Crystals of space group P3m1: longitudinal speed of sound, transverse speed of sound and elastic constant C12

The following 14 crystals of space group P3m1 were calculated with SevenNet-l3i5 in SevenNet, and the table reports their longitudinal speed of sound, transverse speed of sound and elastic constant C12. The mean atomic mass requires no calculation beyond the chemical formula of each crystal. Calculations of this kind do not show whether all of these crystals can be made, and some of them exist only on paper.

| crystal | longitudinal speed of sound (km/s) | mean atomic mass (u) | transverse speed of sound (km/s) | C12 (GPa) |
|---|---|---|---|---|
| Si4SnC5 | 9.2 | 29 | 5.14 | 150 |
| Si11Ge | 7.7 | 32 | 4.28 | 59 |
| TiMoC | 6.8 | 52 | 3.49 | 108 |
| Ga3AsP2 | 5.1 | 58 | 2.85 | 45 |
| AlInAsP | 5.1 | 62 | 2.81 | 39 |
| TiWC | 5.6 | 81 | 2.79 | 140 |
| Si5Ge6Sn | 5.1 | 58 | 2.68 | 50 |
| GaCuS2 | 4.9 | 49 | 2.45 | 58 |
| AlInSbP | 4.4 | 74 | 2.38 | 30 |
| MgCd5Se3S3 | 3.9 | 77 | 1.83 | 41 |
| Cd6TeS5 | 3.8 | 80 | 1.75 | 42 |
| Mg4Hg2TeSe5 | 3.5 | 85 | 1.72 | 35 |
| MgCd2Hg3S6 | 3.6 | 87 | 1.64 | 41 |
| InCoAu2Bi | 2.1 | 155 | 0.87 | 64 |

Of all entries, Si4SnC5 shows the highest transverse speed of sound (5.14 km/s). At the other end stands InCoAu2Bi, with 0.87 km/s. In general, the transverse speed of sound rises with the longitudinal speed of sound, though not in every case. The trend does not hold for TiWC and Ga3AsP2. Although the longitudinal speed of sound of TiWC is higher (5.6 km/s compared with 5.1 km/s), its transverse speed of sound of 2.79 km/s is lower than the 2.85 km/s of Ga3AsP2.